**Crystals that contain germanium: maximum zone-centre phonon frequency without LO shift, shear modulus and density**

Here we compare maximum zone-centre phonon frequency without LO shift, shear modulus and density for 8 crystals that contain germanium. The values come from calculations with MACE-MPA-0, run in MACE.

| crystal | structure | max. phonon at Γ, no LO shift (cm⁻¹) | shear modulus (GPa) | density (g/cm³) |
|---|---|---|---|---|
| NiPd2PtGe2 | P-4m2 | 252.8 | 34 | 11.265 |
| MgCoGeO4 | Imma | 643.6 | 64 | 4.824 |
| Ni3RuSiGe3 | Pm | 317.8 | 61 | 7.918 |
| Ni6Pt2Si3Ge | P3m1 | 336.2 | 23 | 10.046 |
| Sc2GeSnO7 | Cm | 879.1 | 43 | 4.300 |
| Zr2GeO6 | P-3m1 | 582.9 | 74 | 6.033 |
| SiGe3Sn4N8 | P1 | 676.7 | 21 | 5.234 |
| ScTaGe2O6 | Amm2 | 668.4 | 31 | 5.590 |

Look at maximum zone-centre phonon frequency without LO shift and density side by side. A higher maximum zone-centre phonon frequency without LO shift usually comes with a lower density. Ni6Pt2Si3Ge goes against this. Its maximum zone-centre phonon frequency without LO shift is higher than that of Ni3RuSiGe3, 336.2 cm⁻¹ against 317.8 cm⁻¹. Yet its density is higher: 10.046 g/cm³ against 7.918 g/cm³. NiPd2PtGe2 has the highest density in the table, at 11.265 g/cm³. Sc2GeSnO7 has the lowest density, at 4.300 g/cm³. Split the table in two. The 3 crystals that contain nickel average 9.743 g/cm³ in density, the others 5.196 g/cm³.